I run r2SCAN+SOC calculations in the unnamed code for 16 crystals that contain indium, and the table shows the resulting band gaps. Before these calculations, PBEsol serves to relax the crystal structures. The mean atomic mass is not a calculated result. It follows from the formula alone.

| crystal | structure | band gap (eV) | mean atomic mass (u) |
|---|---|---|---|
| YAl2InN4 | I-4m2 | 1.64 | 39 |
| YSc2InN4 | I-4m2 | 1.14 | 44 |
| AlGaInP3 | Imm2 | 1.81 | 51 |
| AlGaInP3 | C222 | 1.84 | 51 |
| AlGaInP3 | C222_1 | 1.83 | 51 |
| La2ScInO6 | P2_1/c | 4.86 | 53 |
| Y3InN4 | C2/m | 1.44 | 55 |
| Al3InSbAs3 | Cm | 1.05 | 68 |
| Ti12In2TlSn | P-6m2 | 0.00 | 70 |
| Li4InAg2Bi | R3m | 0.00 | 71 |
| AlGa2InSb3As | Cm | 0.15 | 90 |
| InTlPN | R3m | 0.00 | 91 |
| Ga2InSb2As | P3m1 | 0.00 | 95 |
| AlIn2Sb2As | P3m1 | 0.00 | 96 |
| La11In9Ni4 | Cmmm | 0.00 | 117 |
| In4Sn3Pb | I-42m | 0.00 | 128 |

I see a tendency for the mean atomic mass to be lower in crystals whose band gap is larger. La2ScInO6 and YAl2InN4 go against this: La2ScInO6 has the larger band gap (4.86 eV against 1.64 eV), yet its mean atomic mass is higher, 53 u against 39 u.